We use GPAW 26.7.0 to calculate, with HSE06@PBE, the minimum direct gap, ionisation energy and electron affinity of 13 films with (11-20) faces that contain phosphorus. The table collects the results. The structures come from an earlier relaxation with LDA.

| crystal | crystal structure | film | minimum direct gap (eV) | ionisation energy (eV) | electron affinity (eV) |
|---|---|---|---|---|---|
| Ba2PCl(11-20) | R-3m | 11.4 Å | 1.50 | 3.390 | 1.9 |
| NaSnP(11-20) | P6_3mc | 3.8 Å | 1.28 | 4.128 | 2.9 |
| Ga2AsP(11-20) | R3m | 3.9 Å | 2.67 | 5.784 | 3.4 |
| Ga3AsP2(11-20) | P3m1 | 3.9 Å | 2.70 | 5.853 | 3.4 |
| Al2GaP3(11-20) | P3m1 | 3.8 Å | 3.06 | 6.360 | 3.5 |
| GaP(11-20) | wurtzite | 7.6 Å | 2.57 | 5.962 | 3.5 |
| Al2AsP(11-20) | P3m1 | 7.8 Å | 2.49 | 6.090 | 3.6 |
| GaBP2(11-20) | R3m | 5.2 Å | 1.21 | 4.564 | 3.6 |
| In3AsP2(11-20) | P3m1 | 8.3 Å | 1.82 | 5.476 | 3.7 |
| GaAlP2(11-20) | P3m1 | 11.5 Å | 2.45 | 6.000 | 3.8 |
| Al2Ga2In2As5P(11-20) | – | 8 Å, P at the surface | 2.04 | 5.545 | 3.8 |
| AlGa2P3(11-20) | P3m1 | 7.7 Å | 2.28 | 5.954 | 4.0 |
| B2PN(11-20) | R3m | 8.6 Å | 1.83 | 5.171 | 4.1 |

On the whole, the crystals with the higher ionisation energy also have the larger minimum direct gap. The tendency fails for Al2AsP(11-20) against Ga3AsP2(11-20): the ionisation energy of Al2AsP(11-20) is higher (6.090 eV versus 5.853 eV), and still its minimum direct gap is smaller (2.49 eV versus 2.70 eV).